**Table of density and mean nearest-neighbour distance for crystals of three elements**

The following table gives calculated values for 13 crystals of three elements: the density and mean nearest-neighbour distance, obtained with HISS in the unnamed code. Unlike the other columns, the mean atomic mass comes from the formula alone and was not calculated.

```
crystal            density (g/cm³)  mean atomic mass (u)  mean nearest-neighbour distance (Å)
Cd4CuPt (P4/mmm)               9.2                   118                                 2.74
Hf2TiN (Cmmm)                 10.7                   105                                 2.17
Y3Zn2Au (P4/mmm)               7.1                    99                                 3.09
Al2RhIr (Heusler)             11.1                    87                                 2.57
NiWS4 (P2/c)                   6.4                    62                                 2.27
MgHfN2 (P3m1)                  7.8                    58                                 2.07
Zr5C2N3 (P-6m2)                6.9                    52                                 2.32
LuVO4 (I4_1/amd)               6.3                    48                                 1.78
VSnO4 (Pmn2_1)                 5.4                    39                                 1.91
ZnGeO3 (R3c)                   6.7                    37                                 1.88
CaCu2O3 (Pmmn)                 4.9                    36                                 1.92
ZrVO4 (Pc)                     5.4                    34                                 1.88
Sc3AlN4 (Amm2)                 3.3                    27                                 1.99
```

As a tendency, a larger mean nearest-neighbour distance goes with a higher mean atomic mass. A few crystals may depart from it. Not every pair follows the tendency. Sc3AlN4 has the larger mean nearest-neighbour distance (1.99 Å, compared with 1.78 Å for LuVO4), yet its mean atomic mass is lower (27 u, compared with 48 u). No crystal in the table has a mean nearest-neighbour distance above that of Y3Zn2Au, which is 3.09 Å, and none has one below that of LuVO4, which is 1.78 Å.